Here I have collected substitution energy and change in volume per atom for 11 point defects in crystals that contain sodium. All values were calculated with SevenNet-0, using SevenNet.

| crystal | crystal structure | defect | substitution energy (eV) | change in volume (%) |
|---|---|---|---|---|
| Cs2NaInF6 | Fm-3m | Ca-doped, cell of 40 atoms | -2.9 | -0.075 |
| NaCrSe2 | R-3m | Ca-doped, cell of 28 atoms | -1.5 | 0.085 |
| Na5Li3 | Im-3m | Bi-doped, cell of 32 atoms | -1.5 | -1.869 |
| Na3PSe4 | P-42_1c | Ge-doped, cell of 32 atoms | -0.3 | 0.210 |
| NaS2 | I-42d | Se-doped, cell of 24 atoms | 0.0 | 0.980 |
| K2NaInP2 | C2/c | Pb-doped, cell of 24 atoms | 0.7 | 1.232 |
| Na2BiSbO4 | C2 | Cl-doped, cell of 32 atoms | 0.7 | 10.919 |
| Na2PdC2 | P-3m1 | B-doped, cell of 30 atoms | 0.9 | 1.097 |
| Na2SO4 | Fddd | N-doped, cell of 28 atoms | 4.6 | 1.624 |
| KNaTa2O6 | P4/mmm | N-doped, cell of 40 atoms | 4.7 | 0.599 |
| Na2CdSiO4 | C222_1 | Ga-doped, cell of 32 atoms | 5.1 | 1.958 |

Crystals with a larger change in volume per atom tend to have a higher substitution energy as well, though not in every case. For Cl-doped Na2BiSbO4 and N-doped KNaTa2O6 the order is different: Cl-doped Na2BiSbO4 has the larger change in volume per atom (10.919 % versus 0.599 %), while its substitution energy (0.7 eV) is lower than that of N-doped KNaTa2O6 (4.7 eV). Of all entries, Ga-doped Na2CdSiO4 shows the highest substitution energy (5.1 eV) and Ca-doped Cs2NaInF6 the lowest (-2.9 eV).

The defects are neutral, and their energies are for atoms exchanged with the pure elements.